**Band gap and maximum zone-centre phonon frequency without LO shift of crystals that contain nitrogen**

Below are 10 crystals that contain nitrogen. For each, band gap and maximum zone-centre phonon frequency without LO shift were computed with GFN1-xTB in tblite 0.8.0.

| crystal | band gap (eV) | max. phonon at Γ, no LO shift (cm⁻¹) |
|---|---|---|
| B5SbN6 (Amm2) | 0.000 | 1543.93 |
| FeB3N4 (P-6m2) | 0.000 | 1479.36 |
| GaB5As2N4 (Amm2) | 0.000 | 1391.59 |
| GaB3PN3 (Pmm2) | 0.772 | 1229.67 |
| AlB3PN3 (Pmm2) | 0.681 | 1194.55 |
| GaB5PN5 (P3m1) | 0.000 | 1111.82 |
| B4AsP2N (Amm2) | 0.621 | 892.30 |
| Si5CN8 (R-3m) | 0.622 | 849.03 |
| TiSi4GeN8 (F-43m) | 1.559 | 746.07 |
| Si2GeN4 (Imma) | 1.290 | 739.84 |

Band gap and maximum zone-centre phonon frequency without LO shift run in opposite directions, as a rule. A larger band gap mostly comes with a lower maximum zone-centre phonon frequency without LO shift. Exceptions exist. Take GaB3PN3: its band gap, 0.772 eV, is larger than that of B4AsP2N, 0.621 eV. Yet its maximum zone-centre phonon frequency without LO shift, 1229.67 cm⁻¹, is higher than that of B4AsP2N, 892.30 cm⁻¹. Split the table. The 7 crystals that contain boron average 0.296 eV in band gap, the remaining ones 1.157 eV.